For 9 crystals of four elements, we worked out the band gaps. The method was LDA, and the program was GPAW 26.7.0. The table shows the values. Before these calculations, the structures had been relaxed with a different method, HSE06+D3. The mean atomic mass follows from the formula alone. It is not a result of the calculations.

| crystal | structure | band gap (eV) | mean atomic mass (u) |
|---|---|---|---|
| Bi6Te3Se2S4 | Cm | 0.98 | 128.19 |
| CuAgC4N6 | Amm2 | 2.53 | 25.29 |
| ZrWMoO8 | P3m1 | 3.03 | 45.36 |
| W2TeSe2S | P3m1 | 0.69 | 114.21 |
| Bi6Te3Se4S2 | P-1 | 0.85 | 134.45 |
| H3C4S3N | P2_1/c | 0.64 | 14.66 |
| Bi6Te3Se4S2 | C2/m | 0.85 | 134.45 |
| Bi4Te3SeS2 | Cm | 0.28 | 136.18 |
| ZrHfTi2S8 | P-1 | 0.21 | 51.83 |

In this table, the mean atomic mass and the band gap do not seem to be related. Some of these crystals exist only on paper. The calculations do not show whether all of them can be made.